Films that contain molybdenum compared by density of states near the Fermi level and work function

The values of density of states near the Fermi level and work function in this table are calculated, not measured. They come from RPBE runs in SIESTA for 9 films that contain molybdenum. The geometries used here come from an earlier relaxation with PBE.

```
crystal	crystal structure	film	DOS within 0.2 eV of the Fermi level (states/eV per atom)	work function (eV)
TaWMo(110)	Fmm2	3.9 Å	1.21	3.7
NbMo(110)	CsCl type	11.4 Å	0.84	4.0
WMo6(001)	C2/m	10.4 Å	0.93	3.1
Ti2Mo2CN(100)	I-4m2	4.2 Å	0.75	3.3
WMoSi4(100)	C2/m	4.1 Å	0.76	4.5
MoP(11-20)	WC type	11.3 Å	0.71	4.3
TiMoC(11-20)	P3m1	7.5 Å	0.77	2.9
CoMo2S4(100)	C2/m	11.3 Å	0.59	3.2
Co3Mo(10-10)	P6_3/mmc	8.8 Å	0.91	4.0
```

Of all entries, TaWMo(110) shows the highest density of states near the Fermi level (1.21 states/eV per atom). The lowest density of states near the Fermi level belongs to CoMo2S4(100) (0.59 states/eV per atom). No clear link between density of states near the Fermi level and work function appears here. WMoSi4(100) and TiMoC(11-20) match closely in density of states near the Fermi level (0.76 states/eV per atom, 0.77 states/eV per atom). Their work function values of 4.5 eV and 2.9 eV do not.